In the following table, 17 crystals that contain nitrogen are compared by their band gaps. These values come from calculations with PBE+D3(BJ) in VASP. The column with the mean atomic mass follows from the formula alone and is not a calculated result.

| crystal | mean atomic mass (u) | band gap (eV) |
|---|---|---|
| H3C2N (P2_1/c) | 6.8 | 6.7 |
| BH12C4N (P-1) | 4.7 | 5.4 |
| Si3N4 (P6_3/m) | 20.0 | 4.3 |
| BN (R3m) | 12.4 | 4.2 |
| AlN (wurtzite) | 20.5 | 4.2 |
| Si3N4 (I-43d) | 20.0 | 4.1 |
| BN (P2_1/m) | 12.4 | 4.1 |
| BN (Cmcm) | 12.4 | 4.0 |
| BN (R-3m) | 12.4 | 3.9 |
| BN (Fmm2) | 12.4 | 3.6 |
| BN (Imm2) | 12.4 | 3.5 |
| AlN (P6_3/mmc) | 20.5 | 3.5 |
| AlN (zinc blende) | 20.5 | 3.3 |
| GaN (wurtzite) | 41.9 | 1.9 |
| GaN (zinc blende) | 41.9 | 1.7 |
| ZrN2 (CdI2 type) | 39.7 | 0.0 |
| VN (rock salt) | 32.5 | 0.0 |

When the crystals are compared, those with a larger band gap usually show a lower mean atomic mass, though there may be exceptions. AlN (wurtzite) departs from this tendency: its band gap is larger than that of BN (Imm2) (4.2 eV against 3.5 eV), yet its mean atomic mass is higher (20.5 u against 12.4 u). Si3N4 (P6_3/m) and BN (Cmcm) also go against the tendency. Although Si3N4 (P6_3/m) has a larger band gap than BN (Cmcm), at 4.3 eV versus 4.0 eV, the mean atomic mass of Si3N4 (P6_3/m) is higher, with 20.0 u against 12.4 u for BN (Cmcm).